The table lists the Young's modulus, Poisson's ratio, bulk modulus and transverse speed of sound of 9 crystals of two elements. All values were calculated with r2SCAN in VASP.

| crystal | Young's modulus (GPa) | Poisson's ratio | bulk modulus (GPa) | transverse speed of sound (km/s) |
|---|---|---|---|---|
| HfB2 (P6/mmm) | 574.52 | 0.134 | 261.9 | 4.75 |
| SiGe (P-3m1) | 151.02 | 0.202 | 84.3 | 4.01 |
| TiSi (Pnma) | 260.43 | 0.220 | 155.1 | 5.00 |
| BaS (rock salt) | 65.94 | 0.252 | 44.3 | 2.51 |
| Al2Ru (Cmcm) | 256.81 | 0.264 | 181.4 | 4.03 |
| NiTe2 (Pa-3) | 96.60 | 0.303 | 81.6 | 2.16 |
| Ag2Te (P2_1/c) | 43.20 | 0.376 | 58.2 | 1.38 |
| PdPt3 (Cu3Au type) | 167.28 | 0.390 | 252.8 | 1.78 |
| CuO (rock salt) | 115.94 | 0.405 | 204.1 | 2.40 |

Crystals with a higher transverse speed of sound mostly have a lower Poisson's ratio. Compare CuO with Ag2Te. CuO has a transverse speed of sound of 2.40 km/s, Ag2Te one of 1.38 km/s. Still, CuO has a higher Poisson's ratio, with 0.405 against 0.376.